# The shear modulus, density and longitudinal speed of sound of crystals of space group Pm-3m

This table collects 12 crystals of space group Pm-3m together with their shear modulus, density and longitudinal speed of sound. The values come from calculations with PBE, run in Quantum ESPRESSO 7.5.

```
crystal  shear modulus (GPa)  density (g/cm³)  longitudinal speed of sound (km/s)
YGa3N4                    99            6.412                                6.82
Rb8Se3S                    7            3.039                                2.77
CsNa3F4                   16            3.055                                4.13
V4CN3                    173            6.103                                9.46
Mg3ZnO4                  102            4.297                                8.22
K4IF3                     10            2.377                                3.55
Y4P3N                     67            4.582                                6.31
Sc3GaN4                  140            4.845                                8.86
CsK3F4                    14            3.018                                3.84
La4P3S                    46            5.213                                5.12
LuY3N4                   126            7.176                                6.80
Sc3ZrN4                  167            5.048                                9.31
```

Crystals with a higher shear modulus mostly have a higher density as well. Here is one case that does not fit: the shear modulus is 102 GPa for Mg3ZnO4 and 46 GPa for La4P3S, while the density is 4.297 g/cm³ for Mg3ZnO4 and 5.213 g/cm³ for La4P3S, so Mg3ZnO4 has the lower density of the two. The highest density belongs to LuY3N4 (7.176 g/cm³), and the lowest to K4IF3 (2.377 g/cm³). If you take only the 3 crystals that contain fluorine, their density averages 2.817 g/cm³, compared with 5.191 g/cm³ for the rest.